We calculated the density and volume per atom of 15 crystals of two elements with PBE, using VASP, and the results are collected in the following table.

```
crystal             density (g/cm³)  volume per atom (Å³)
FeGe (CsCl type)                8.8                 12.13
Ho2O (C2/c)                     9.8                 19.53
LaH (P3_1)                      5.6                 20.71
CuI (CsCl type)                 6.5                 24.37
TiAs3 (P6_3/mmc)                6.0                 18.98
GaSb3 (P3m1)                    5.8                 31.24
Cd4S3 (P-43m)                   5.2                 24.96
ReW (Pmma)                     19.7                 15.58
Sr3Mo (Cu3Au type)              4.2                 35.32
BeGa3 (P4/mmm)                  5.6                 16.23
WSn (Cmcm)                     12.6                 19.98
TaSi3 (Fm-3m)                   7.2                 15.31
Si2Se (Pn-3m)                   2.5                 30.25
ZrSi2 (fluorite)                3.9                 20.76
Na7N3 (R-3m)                    0.9                 38.06
```

The volume per atom tends to be smaller where the density is higher, although the trend is not strict. Not all crystals follow this pattern. The density is higher for GaSb3 (5.8 g/cm³) than for ZrSi2 (3.9 g/cm³), whereas the volume per atom of GaSb3 (31.24 Å³) is larger than that of ZrSi2 (20.76 Å³). The higher density of GaSb3 relative to ZrSi2, despite its larger volume per atom, follows from its heavier atoms: the mean atomic mass is 108.8 u for GaSb3 and 49.1 u for ZrSi2. Density being the ratio of mean atomic mass to volume per atom, no further explanation is needed. A further exception is found for CuI and BeGa3. Although CuI has the higher density (6.5 g/cm³ against 5.6 g/cm³), its volume per atom is larger than that of BeGa3 (24.37 Å³ against 16.23 Å³). That CuI is denser than BeGa3 while occupying more volume per atom is explained by the average atomic mass, which is 95.2 u for CuI against 54.5 u for BeGa3. Because density is the mean atomic mass over the volume per atom, the heavier atoms fully account for the result. Of all entries, Na7N3 shows the largest volume per atom, 38.06 Å³, and FeGe the smallest, 12.13 Å³.

A slight overestimate of the volume is usual for PBE, and the densities are correspondingly slightly underestimated.